### Calculated volume per atom and density for crystals that contain oxygen

Using VASP 6.6.1 and the HSE06 method, we computed the volume per atom and density for 14 crystals that contain oxygen, and the table gathers them in one place. The mean atomic mass in the table is not a result of the calculations. It follows directly from the chemical formula.

```
crystal,structure,volume per atom (Å³),mean atomic mass (u),density (g/cm³)
MgZnO2,P4/nmm,9.564,30,5.3
VGaO4,P2/c,9.606,31,5.3
ZrTiO4,Pmma,12.777,34,4.4
Sc4Cu3AgO8,R-3m,13.149,38,4.8
Sr2NbAlO6,P4/mmm,11.855,39,5.5
AlAgO2,I-42d,12.746,42,5.4
ZnCdO2,P-6m2,13.721,52,6.3
Ba2LaRuO6,P-1,15.506,61,6.5
BaSbO3,R-3,15.147,61,6.7
Ba2ZrHfO6,Fm-3m,14.555,64,7.3
LaAgO2,P6_3/mmc,19.384,70,6.0
ZrSnPb2O6,P4/mmm,13.912,72,8.6
KTlO,C2/m,23.948,86,6.0
PbO,rock salt,17.643,112,10.5
```

Crystals with a larger volume per atom tend to have a higher mean atomic mass as well. The tendency does not hold everywhere. Compared with ZrSnPb2O6, Ba2LaRuO6 has a larger volume per atom (15.506 Å³ against 13.912 Å³) but a lower mean atomic mass (61 u against 72 u).